The table below lists the mean nearest-neighbour distance and formation energy of 10 crystals of space group P4/nmm that contain selenium, all calculated at the PBEsol level with the unnamed plane-wave code.

\begin{tabular}{lrr}
\hline
crystal & mean nearest-neighbour distance (Å) & formation energy (eV/atom) \\
\hline
CsNaSe & 2.9796 & -0.8060 \\
ThAsSe & 2.9596 & -1.4672 \\
Pb2SeS & 2.9555 & -0.5413 \\
ThPSe & 2.9191 & -1.4799 \\
NaAuSe & 2.8567 & -0.4281 \\
NaAgSe & 2.8261 & -0.5993 \\
In2SeS & 2.7757 & -0.4465 \\
InAgSe2 & 2.7306 & -0.2822 \\
BaAgSeF & 2.6755 & -2.0667 \\
NaCuSe & 2.6582 & -0.5840 \\
\hline
\end{tabular}

The formation energy does not appear to follow the mean nearest-neighbour distance in any consistent way here.